**Computed Young's modulus and mean nearest-neighbour distance of selected crystals that contain iodine**

We report calculated Young's modulus and mean nearest-neighbour distance for 8 crystals that contain iodine. Calculations used PBEsol in VASP 6.6.1.

| crystal | structure | Young's modulus (GPa) | mean nearest-neighbour distance (Å) |
|---|---|---|---|
| CsNaI2 | P4/mmm | 13.9 | 3.6075 |
| K4IBr3 | Pm-3m | 19.0 | 3.3467 |
| RbSnI3 | cubic perovskite | 20.3 | 3.3284 |
| CsSnI2Br | P4/mmm | 22.6 | 3.2320 |
| Cs2AgBiI5Br | I4mm | 23.1 | 3.1308 |
| Na4I3Cl | Pm-3m | 25.1 | 3.1222 |
| Li6IBrCl4 | Cmmm | 46.0 | 2.5007 |
| Zn6P3IBr2 | P31m | 36.5 | 2.3671 |

The Young's modulus ranges from 13.9 GPa for CsNaI2 to 46.0 GPa for Li6IBrCl4. The data show a general trend of mean nearest-neighbour distance falling with increasing Young's modulus. For Li6IBrCl4 and Zn6P3IBr2 the trend does not hold: Li6IBrCl4 has the higher Young's modulus (46.0 GPa, 36.5 GPa for Zn6P3IBr2), and its mean nearest-neighbour distance of 2.5007 Å is larger than the 2.3671 Å of Zn6P3IBr2. Mean Young's modulus: 29.4 GPa for the 5 crystals that contain bromine, 19.8 GPa for the rest.